# Summary of density of states near the Fermi level and lattice parameter a for crystals of space group C2/m that contain selenium

Listed are 15 crystals of space group C2/m that contain selenium with their density of states near the Fermi level and lattice parameter a, as calculated by r2SCAN in VASP.

```
crystal	DOS within 0.2 eV of the Fermi level (states/eV per atom)	a (Å)
Ga2Se3	0.086	16.594
CdHg4Te3Se2	0.408	13.978
Hg4Te2SeS	0.536	13.906
Ti3Se4	0.568	13.720
Cd4TeSeS2	0.111	13.359
Hg4SeS3	0.395	13.104
CrCo2Se4	0.233	12.607
FeCo2Se4	0.496	12.514
Zn5Te3Se2	0.299	12.465
Co2NiSe4	0.549	12.115
Ni3Se4	0.554	12.053
OsSe4	0.268	11.857
RuSe4	0.274	11.829
Ag3BiSe4	0.378	11.032
Cu3BiSe4	0.402	10.377
```

Within this set, the lattice parameter a cannot be inferred from the density of states near the Fermi level, as no clear relation between them is seen. Of the crystals listed, Ti3Se4 has the highest density of states near the Fermi level, at 0.568 states/eV per atom, and Ga2Se3 the lowest, at 0.086 states/eV per atom. Nearly equal values of the density of states near the Fermi level are found for CdHg4Te3Se2 and Cu3BiSe4 (0.408 states/eV per atom, 0.402 states/eV per atom), but the lattice parameter a is clearly different (13.978 Å against 10.377 Å).